# Table of work function and density of states near the Fermi level for films that contain yttrium

The following table gives calculated values of work function and density of states near the Fermi level for 9 films that contain yttrium. All calculations used LDA and were run in Quantum ESPRESSO 7.5. All structures had been relaxed with PBEsol before these calculations were made.

```json
[
  {"crystal": "LaYS2(001)", "film": "11 Å, La at the surface", "work function (eV)": 2.3, "DOS within 0.2 eV of the Fermi level (states/eV per atom)": 0.48},
  {"crystal": "CsY(10-10)", "film": "8 Å, Cs at the surface", "work function (eV)": 2.5, "DOS within 0.2 eV of the Fermi level (states/eV per atom)": 1.76},
  {"crystal": "Cs5Rb2Y7(10-10)", "film": "8 Å, Rb at the surface", "work function (eV)": 2.5, "DOS within 0.2 eV of the Fermi level (states/eV per atom)": 1.68},
  {"crystal": "YS(001)", "film": "11 Å, Y at the surface", "work function (eV)": 2.7, "DOS within 0.2 eV of the Fermi level (states/eV per atom)": 0.52},
  {"crystal": "Y2C(10-11)", "film": "9 Å, Y at the surface", "work function (eV)": 2.9, "DOS within 0.2 eV of the Fermi level (states/eV per atom)": 1.04},
  {"crystal": "Y4Sc2C3(10-11)", "film": "9 Å, Sc at the surface", "work function (eV)": 3.0, "DOS within 0.2 eV of the Fermi level (states/eV per atom)": 1.00},
  {"crystal": "Y3Mg3Tl2Au(10-10)", "film": "13 Å, Au at the surface", "work function (eV)": 3.3, "DOS within 0.2 eV of the Fermi level (states/eV per atom)": 0.49},
  {"crystal": "LaYAu2(110)", "film": "10 Å, Y at the surface", "work function (eV)": 3.5, "DOS within 0.2 eV of the Fermi level (states/eV per atom)": 0.82},
  {"crystal": "YMgTl(10-10)", "film": "13 Å, Tl at the surface", "work function (eV)": 3.6, "DOS within 0.2 eV of the Fermi level (states/eV per atom)": 0.63}
]
```

Plotting the density of states near the Fermi level against the work function for these entries gives no recognizable trend. The work function ranges from 2.3 eV for LaYS2(001) to 3.6 eV for YMgTl(10-10).